# Mean nearest-neighbour distance, effective hole mass and bulk modulus for a set of crystals that contain aluminium

This table holds the mean nearest-neighbour distance, effective hole mass and bulk modulus of 14 crystals that contain aluminium. All values were computed in VASP at the PBEsol level.

| crystal | structure | mean nearest-neighbour distance (Å) | hole mass (mₑ) | bulk modulus (GPa) |
|---|---|---|---|---|
| Al2O3 | R-3c | 1.86 | 1.221 | 243.84 |
| YScAlInN4 | P2/m | 2.20 | 0.813 | 197.62 |
| LuYAl2O6 | P4/mmm | 1.98 | 0.728 | 218.76 |
| AlB3N4 | P-43m | 1.64 | 0.655 | 317.29 |
| AlAuS2 | P6_3/mmc | 2.31 | 0.608 | 86.31 |
| Al3BiAs2 | Imm2 | 2.50 | 0.350 | 60.77 |
| Al2CuAgSe4 | I-4 | 2.43 | 0.341 | 67.52 |
| Al2Ga2SbAs3 | Pmm2 | 2.48 | 0.313 | 65.37 |
| AlGa2AsP2 | I-4m2 | 2.38 | 0.212 | 80.17 |
| Al4Sb2AsP | P-42m | 2.49 | 0.212 | 64.43 |
| AlGaTlP3 | P3m1 | 2.39 | 0.148 | 73.66 |
| AlAs | Pa-3 | 2.43 | 0.110 | 71.66 |
| Al3GaBiSb3 | Pmm2 | 2.67 | 0.091 | 50.75 |
| Al2GaInSb4 | P-42m | 2.68 | 0.089 | 50.47 |

The bulk modulus ranges from 50.47 GPa for Al2GaInSb4 up to 317.29 GPa for AlB3N4. The mean nearest-neighbour distance and the bulk modulus tend to run against each other. A larger mean nearest-neighbour distance usually comes with a lower bulk modulus. Averaged over the 4 crystals that contain antimony, the bulk modulus is 57.76 GPa. Over the rest it is 141.76 GPa. A calculation of this type cannot show that a crystal can be made. Several of the crystals here are so far only on paper.